## Comparison of minimum direct gaps across crystals of space group I4/mmm

This page collects the minimum direct gaps of 7 crystals of space group I4/mmm, as calculated with r2SCAN+D4 in VASP. The geometries used here come from an earlier relaxation with PBEsol. The mean atomic mass was worked out from the formula of each crystal, not from the calculations.

<table>
<tr><th>crystal</th><th>minimum direct gap (eV)</th><th>mean atomic mass (u)</th></tr>
<tr><td>Mg3H2Cl4</td><td>4.69</td><td>24.1</td></tr>
<tr><td>La2MgO4</td><td>3.04</td><td>52.3</td></tr>
<tr><td>Bi2SeO2</td><td>1.88</td><td>105.8</td></tr>
<tr><td>BaCu2S2</td><td>0.67</td><td>65.7</td></tr>
<tr><td>CsAuCl3</td><td>0.66</td><td>87.2</td></tr>
<tr><td>CsAuI3</td><td>0.54</td><td>142.1</td></tr>
<tr><td>CsAuBr3</td><td>0.45</td><td>113.9</td></tr>
</table>

Mg3H2Cl4 has the largest minimum direct gap in the table, at 4.69 eV, while CsAuBr3 has the smallest minimum direct gap, at 0.45 eV. A higher mean atomic mass tends to go with a smaller minimum direct gap, although not in every case.

One exception is Bi2SeO2 against BaCu2S2: Bi2SeO2 has the higher mean atomic mass (105.8 u against 65.7 u), yet its minimum direct gap is larger, at 1.88 eV compared with 0.67 eV. Of the crystals in the table, 3 contain gold. Their mean minimum direct gap is 0.55 eV, while that of the others is 2.57 eV. The series CsAuCl3 0.66 eV, CsAuBr3 0.45 eV, CsAuI3 0.54 eV changes a single element down a group, but the minimum direct gap does not move in one direction along it.